## Results for films that contain nickel: work function, mean nearest-neighbour distance and surface energy

Below are the work function, mean nearest-neighbour distance and surface energy of 9 films that contain nickel, all calculated with vdW-DF-C09 in SIESTA.

```
crystal         crystal structure    film  work function (eV)  mean nearest-neighbour distance (Å)  surface energy (J/m²)
InNi2Sn(110)              Heusler   6.7 Å               4.382                               2.6528                    1.1
In2Ni3Bi2(001)               C2/m   5.1 Å               4.059                               2.5487                    1.1
Ni2Cu3(001)                  Immm  12.4 Å               4.764                               2.4607                    2.5
Ni2Pt(100)                   Immm   4.0 Å               4.557                               2.4367                    3.0
Ni2Cu5(100)                  C2/m   4.1 Å               4.527                               2.4284                    2.7
Ga4Ni3(110)                  C2/m  10.9 Å               4.222                               2.3924                    1.6
BaNi2P2(100)               I4/mmm   4.0 Å               4.431                               2.3444                    1.3
NiAs(11-20)             NiAs type   5.4 Å               4.784                               2.3401                    1.5
NiS(10-10)              NiAs type   5.9 Å               5.329                               2.2926                    0.9
```

Ni2Pt(100) has the highest surface energy in the table, at 3.0 J/m², and NiS(10-10) the lowest, at 0.9 J/m². For these crystals, the surface energy does not follow the mean nearest-neighbour distance in any obvious way.